# Table of maximum zone-centre phonon frequency without LO shift, minimum optical phonon frequency and Young's modulus: crystals of space group Pmmm

We calculated maximum zone-centre phonon frequency without LO shift, minimum optical phonon frequency and Young's modulus for 19 crystals of space group Pmmm with PET-OMat-S, running UPET. The values follow.

| crystal | max. phonon at Γ, no LO shift (cm⁻¹) | min. optical phonon at Γ (cm⁻¹) | Young's modulus (GPa) |
|---|---|---|---|
| CsSnI2Cl | 106 | −89.6 | 14.2 |
| Ta3VSi4 | 401 | −84.0 | 156.8 |
| Mn6NiPt5 | 257 | 48.1 | 163.5 |
| Mn2HgSn | 188 | 49.5 | 65.6 |
| HfVGa4 | 250 | 52.1 | 121.5 |
| PdPt3 | 192 | 70.7 | 112.7 |
| MnFe2Ni5Pt4 | 248 | 72.4 | 226.2 |
| Mn3Ga2Co3N2 | 688 | 75.5 | 212.8 |
| Al3CoRu2 | 378 | 80.2 | 262.9 |
| NiAg2Pd | 200 | 81.7 | 103.5 |
| TiAlCoAg | 337 | 82.5 | 124.1 |
| NiIrW2 | 234 | 86.6 | 303.1 |
| Nb2GaRh | 247 | 94.5 | 181.0 |
| CoAgPdPt | 209 | 103.8 | 146.4 |
| Zn2NiPt | 220 | 111.0 | 164.9 |
| Al4CoNi2Ir | 420 | 127.2 | 198.4 |
| InNi3 | 239 | 129.5 | 122.7 |
| HfAlB4 | 941 | 134.2 | 335.4 |
| NbV2WSi8 | 411 | 166.5 | 308.7 |

The maximum zone-centre phonon frequency without LO shift is highest for HfAlB4 and lowest for CsSnI2Cl. Broadly, maximum zone-centre phonon frequency without LO shift rises with Young's modulus. NiIrW2 and Ta3VSi4 go against this tendency. The Young's modulus of NiIrW2 is 303.1 GPa and that of Ta3VSi4 is 156.8 GPa, but the maximum zone-centre phonon frequency without LO shift of NiIrW2, 234 cm⁻¹, is lower than that of Ta3VSi4, 401 cm⁻¹. Split by whether they contain aluminium, the crystals give mean maximum zone-centre phonon frequencies without LO shift of 519 cm⁻¹ for the 4 that do and 273 cm⁻¹ for the others.

As usual, negative values in the phonon table mark imaginary frequencies, so the structure is not stable in its present form.